### Summary: Fermi velocity, density of states near the Fermi level and product of resistivity and mean free path of crystals of two elements

Using FLEUR MaX-R8.1 with WC, I calculated the Fermi velocity, density of states near the Fermi level and product of resistivity and mean free path of 19 crystals of two elements, and these are the values. The calculations start from structures previously relaxed with PBEsol.

| crystal | mean Fermi velocity (×10⁵ m/s) | DOS within 0.2 eV of the Fermi level (states/eV per atom) | resistivity × mean free path (×10⁻¹⁶ Ω m²) |
|---|---|---|---|
| TiSi (rock salt) | 3.5 | 0.30 | 35.0 |
| CuIr (P4/mmm) | 3.5 | 1.48 | 4.4 |
| VH2 (fluorite) | 3.5 | 0.46 | 7.1 |
| TiAl (P4/mmm) | 3.7 | 0.89 | 8.7 |
| ZrH2 (I4/mmm) | 4.5 | 0.19 | 19.4 |
| GaRu (CsCl type) | 4.8 | 0.89 | 5.7 |
| LaH2 (fluorite) | 5.1 | 0.32 | 16.7 |
| AlRu (CsCl type) | 5.7 | 0.77 | 5.6 |
| YCu (CsCl type) | 5.8 | 0.58 | 11.0 |
| YAu (CsCl type) | 6.0 | 0.61 | 11.7 |
| BaCd (CsCl type) | 6.3 | 0.71 | 15.1 |
| ScSb (rock salt) | 7.0 | 0.18 | 37.6 |
| TaMo (Cmmm) | 7.0 | 0.66 | 6.4 |
| LuH2 (fluorite) | 7.2 | 0.19 | 13.8 |
| LuAu (CsCl type) | 7.2 | 0.48 | 11.5 |
| YS (rock salt) | 8.9 | 0.44 | 9.7 |
| TaC (rock salt) | 9.6 | 0.32 | 7.0 |
| MgAg (CsCl type) | 12.9 | 0.29 | 9.1 |
| CdAg (CsCl type) | 14.6 | 0.25 | 8.9 |

At the top of the range in product of resistivity and mean free path is ScSb with 37.6 ×10⁻¹⁶ Ω m², at the bottom CuIr with 4.4 ×10⁻¹⁶ Ω m². The density of states near the Fermi level and the product of resistivity and mean free path tend to run against each other: a higher density of states near the Fermi level mostly comes with a smaller product of resistivity and mean free path. This does not hold for BaCd and TaC. With 0.71 states/eV per atom against 0.32 states/eV per atom, BaCd has the higher density of states near the Fermi level, yet its product of resistivity and mean free path is larger: 15.1 ×10⁻¹⁶ Ω m² against 7.0 ×10⁻¹⁶ Ω m². YAu and CdAg are a further exception: YAu has the higher density of states near the Fermi level (0.61 states/eV per atom against 0.25 states/eV per atom), yet its product of resistivity and mean free path is larger than that of CdAg (11.7 ×10⁻¹⁶ Ω m² against 8.9 ×10⁻¹⁶ Ω m²).